# Survey of maximum atomic spin moments in crystals of space group F-43m

This table brings together the maximum atomic spin moments of 21 crystals of space group F-43m. The numbers come from calculations with r2SCAN in VASP. All calculations start from structures relaxed earlier with PBE+U. One column, the mean atomic mass, is simply worked out from the formula rather than calculated.

| crystal | mean atomic mass (u) | max. spin moment of an atom (μB) |
|---|---|---|
| BeFe5O8 | 29.7 | 3.98 |
| TiNi4GeO8 | 34.5 | 1.66 |
| MnCr4CoO8 | 32.1 | 4.42 |
| Na4FeF7 | 23.4 | 4.31 |
| Li4CrF7 | 17.7 | 2.88 |
| MgCr4CoO8 | 29.9 | 2.90 |
| Mn5HgO8 | 43.1 | 4.48 |
| MnFe4CoO8 | 33.2 | 4.26 |
| CoNi5O8 | 34.3 | 2.92 |
| MnCdFe4O8 | 37.1 | 4.33 |
| Ni6SbPO12 | 34.8 | 1.48 |
| MnNi4GeO8 | 35.0 | 3.48 |
| CrAg4F7 | 51.4 | 2.88 |
| FeCu4F7 | 36.9 | 4.12 |
| Mn4CdCoO8 | 37.1 | 3.88 |
| Mn4Sn4O13 | 43.0 | 2.83 |
| Mn4FeCoO8 | 33.0 | 3.99 |
| Cr4CdCoO8 | 36.2 | 2.91 |
| VZnNi4O8 | 34.2 | 1.47 |
| NiAg4F7 | 51.9 | 1.91 |
| Li4FeF7 | 18.0 | 4.32 |

There is no clear link between the maximum atomic spin moment and the mean atomic mass in these results. A nearly equal maximum atomic spin moment, 2.90 μB for MgCr4CoO8 and 2.88 μB for CrAg4F7, does not mean a similar mean atomic mass: here it is 29.9 u against 51.4 u.